**Table of effective electron mass, formation energy, band gap and mean nearest-neighbour distance for crystals of space group I-4 that contain nitrogen**

For 12 crystals of space group I-4 that contain nitrogen, the effective electron mass, formation energy, band gap and mean nearest-neighbour distance were calculated with r2SCAN, using VASP, and the results are collected in the following table.

| crystal | electron mass (mₑ) | formation energy (eV/atom) | band gap (eV) | mean nearest-neighbour distance (Å) |
|---|---|---|---|---|
| HfSi5N8 | 0.812 | -1.214 | 3.96 | 1.7537 |
| YScGa2N4 | 0.574 | -1.139 | 2.92 | 2.0267 |
| ScZn2PN4 | 0.463 | -0.918 | 2.57 | 1.8080 |
| Zn2AlPN4 | 0.346 | -0.905 | 3.49 | 1.7770 |
| ScAlIn2N4 | 0.324 | -0.915 | 2.07 | 1.9950 |
| Zn2GaPN4 | 0.299 | -0.639 | 2.88 | 1.7849 |
| YAlIn2N4 | 0.271 | -0.850 | 1.55 | 2.0202 |
| YAlGa2N4 | 0.263 | -1.068 | 2.46 | 1.9697 |
| Zn2InPN4 | 0.256 | -0.462 | 1.84 | 1.8161 |
| AlIn2BN4 | 0.226 | -0.612 | 1.82 | 1.7896 |
| AlGaIn2N4 | 0.147 | -0.622 | 1.36 | 1.9702 |
| HfSn5N8 | 0.140 | -0.128 | 0.77 | 2.0469 |

The largest band gap is found for HfSi5N8 and the smallest for HfSn5N8. On the whole, the crystals with the larger band gap are also those with the larger effective electron mass. An exception is Zn2InPN4. Its band gap of 1.84 eV exceeds the 1.55 eV of YAlIn2N4, but its effective electron mass, 0.256 mₑ, is smaller than that of YAlIn2N4, 0.271 mₑ. The band gap decreases at every step of the series Zn2AlPN4 3.49 eV, Zn2GaPN4 2.88 eV, Zn2InPN4 1.84 eV, in which one element is replaced by the next one down its group.